For 10 crystals of four elements, the following table gives the density, formation energy and volume per atom. These values come from calculations with PBE+D3(BJ), carried out in VASP. While the other values are calculated, the mean atomic mass simply follows from the chemical formula of each crystal.

| crystal | structure | density (g/cm³) | mean atomic mass (u) | formation energy (eV/atom) | volume per atom (Å³) |
|---|---|---|---|---|---|
| CuRuPCl | Pmm2 | 5.4 | 57.8 | 0.104 | 17.786 |
| Re2Mo2Te5S3 | Pm | 8.2 | 108.2 | -0.324 | 21.925 |
| W2Mo2Se7S | P3m1 | 8.1 | 95.4 | -0.653 | 19.474 |
| ZrSnTe2S2 | P3m1 | 5.6 | 88.2 | -0.750 | 25.987 |
| WMoSe2S2 | Cm | 7.5 | 83.6 | -0.799 | 18.601 |
| Nb2TeSe2S | P3m1 | 6.4 | 83.9 | -0.810 | 21.639 |
| Ti3ReSe3S5 | P3m1 | 5.3 | 60.6 | -0.939 | 19.047 |
| NbW2MoS8 | P-6m2 | 6.4 | 67.8 | -1.006 | 17.628 |
| Hf4Te3SeS4 | Cm | 7.1 | 108.7 | -1.303 | 25.552 |
| CsPbI2Cl | P4/mmm | 4.6 | 125.9 | -1.382 | 45.115 |

The volume per atom ranges from 17.628 Å³ for NbW2MoS8 up to 45.115 Å³ for CsPbI2Cl, so these two crystals mark the smallest and the largest volume per atom in the table. On the whole, the volume per atom and the mean atomic mass rise together: where the volume per atom is larger, the mean atomic mass is mostly higher too, with some exceptions. Compare ZrSnTe2S2 with Re2Mo2Te5S3: ZrSnTe2S2 has the larger volume per atom, 25.987 Å³ against 21.925 Å³, while its mean atomic mass of 88.2 u is lower than the 108.2 u of Re2Mo2Te5S3.